For 7 crystals of space group P2 that contain germanium, we calculated the Young's modulus, lattice parameter c and transverse speed of sound with PET-OMat-S in UPET, and the results are collected below.

```
crystal        Young's modulus (GPa)  c (Å)  transverse speed of sound (km/s)
ZnAgAuGeTe4                    42.87   6.37                             1.592
Hf2WGeO8                       73.13   5.87                             1.902
Si4GeSn3                       86.07   5.94                             2.838
HfMn3Fe3Ge6                   204.36   5.08                             3.084
HfMn3Fe3SiGe5                 212.72   5.05                             3.199
ZrHfTi2Si4Ge4                 199.97   6.22                             3.549
ZrTiSi2Ge2                    198.19   6.24                             3.773
```

The transverse speed of sound ranges from 1.592 km/s for ZnAgAuGeTe4 up to 3.773 km/s for ZrTiSi2Ge2. A higher Young's modulus tends to go with a higher transverse speed of sound, although not in every case.

This does not hold for HfMn3Fe3Ge6 and ZrTiSi2Ge2. The Young's modulus of HfMn3Fe3Ge6 is higher (204.36 GPa against 198.19 GPa), but its transverse speed of sound of 3.084 km/s is lower than the 3.773 km/s of ZrTiSi2Ge2. The 4 crystals that contain silicon have a mean transverse speed of sound of 3.340 km/s, compared with 2.193 km/s for the rest.